# Calculated electron affinity and band gap of films with (110) faces that contain sulfur

Listed are 8 films with (110) faces that contain sulfur with their electron affinity and band gap, each calculated with PBE in VASP.

\begin{tabular}{lrrrr}
\hline
crystal & crystal structure & film & electron affinity (eV) & band gap (eV) \\
\hline
ZnS(110) & zinc blende & 3.9 Å & 3.307 & 2.8 \\
SrS(110) & rock salt & 12.9 Å & 1.946 & 2.2 \\
CdS(110) & zinc blende & 12.4 Å & 4.519 & 1.5 \\
HfSnS4(110) & Imma & 5.2 Å & 4.864 & 1.2 \\
SnS(110) & Pnma & 7.6 Å & 4.046 & 1.1 \\
Ba3ZnP2S(110) & P4/mmm & 13.2 Å & 2.896 & 0.4 \\
YPbPS(110) & P4/mmm & 5.8 Å & 2.878 & 0.3 \\
ReMoTe2S2(110) & Imm2 & 10.2 Å & 4.411 & 0.2 \\
\hline
\end{tabular}

No crystal in the table exceeds the electron affinity of HfSnS4(110) (4.864 eV), and none falls below that of SrS(110) (1.946 eV). In this table, the electron affinity and the band gap show no clear connection.